Films that contain indium: band gap, electron affinity and ionisation energy

The table lists the band gap, electron affinity and ionisation energy of 8 films that contain indium, calculated with PBEsol in PySCF. The crystal structures come from an earlier relaxation with r2SCAN.

```
crystal	crystal structure	film	band gap (eV)	electron affinity (eV)	ionisation energy (eV)
InAgSe2(11-20)	R-3m	3.9 Å	2.4	3.538	5.9
KInS2(11-20)	R-3m	7.9 Å	2.3	2.755	5.1
InBSb2(11-20)	P3m1	4.0 Å	0.7	4.189	4.9
AlIn2Sb2As(010)	Imm2	6.6 Å	0.2	4.574	4.8
In3SbAsP(010)	Imm2	8.9 Å	0.6	4.131	4.7
In2AgAsSe2(100)	I-4m2	4.3 Å	0.3	4.363	4.6
In5Sb3As2(11-20)	R3m	9.0 Å	0.7	3.873	4.6
Sc3InN4(100)	I4/mmm	4.5 Å	1.3	2.707	4.1
```

The largest band gap in the table belongs to InAgSe2(11-20), 2.4 eV, the smallest to AlIn2Sb2As(010), 0.2 eV. As a rule, where the electron affinity is larger, the band gap is smaller. Against this tendency, InAgSe2(11-20) has a larger electron affinity than Sc3InN4(100) (3.538 eV against 2.707 eV) and yet a larger band gap (2.4 eV against 1.3 eV). The 4 crystals that contain arsenic have a mean band gap of 0.4 eV, the others one of 1.7 eV. KInS2(11-20) and Sc3InN4(100) have nearly the same electron affinity, 2.755 eV and 2.707 eV, but clearly different band gaps, 2.3 eV and 1.3 eV.